A table of point defects in crystals that contain tin and their outward shift of the neighbours, maximum shift of a host atom and defect formation energy

Here we look at 9 point defects in crystals that contain tin. For each one, the table gives the outward shift of the neighbours, maximum shift of a host atom and defect formation energy, calculated with PBEsol using CP2K.

| crystal | crystal structure | defect | mean outward shift of neighbours (Å) | max. shift of a host atom (Å) | defect formation energy (eV) |
|---|---|---|---|---|---|
| Si2Ge7Sn | R3m | Sn vacancy, cell of 39 atoms | -0.58 | 0.7 | 1.485 |
| Ge7Sn | P3m1 | Sn vacancy, +3% biaxial strain in the (0001) plane, cell of 31 atoms | -0.38 | 0.5 | 2.180 |
| SnPb3S4 | P4/mmm | S-on-Sn antisite, cell of 32 atoms | 0.23 | 0.3 | 3.025 |
| SnPbO3 | cubic perovskite | Pb vacancy, cell of 39 atoms | 0.17 | 0.2 | 4.215 |
| GeSn2Te2Se | P3m1 | Ge vacancy, cell of 23 atoms | 0.01 | 0.4 | 0.609 |
| Mg2Sn | antifluorite | Mg vacancy, cell of 23 atoms | -0.04 | 0.1 | 1.116 |
| KSnAs | P6_3mc | K vacancy, cell of 23 atoms | -0.01 | 0.1 | 1.685 |
| SnSe | rock salt | Sn-on-Se antisite, cell of 32 atoms | 0.04 | 0.0 | 0.848 |
| Si3Ge2Sn | Imm2 | Ge vacancy (next to 2 Ge and 2 Sn), cell of 29 atoms | -0.38 | 0.5 | 1.247 |

The highest defect formation energy belongs to the Pb vacancy in SnPbO3 (4.215 eV), and the lowest to the Ge vacancy in GeSn2Te2Se (0.609 eV). The outward shift of the neighbours does not follow the defect formation energy in any clear way for these crystals. The defects are neutral. Their energies assume that atoms are exchanged with the pure elements.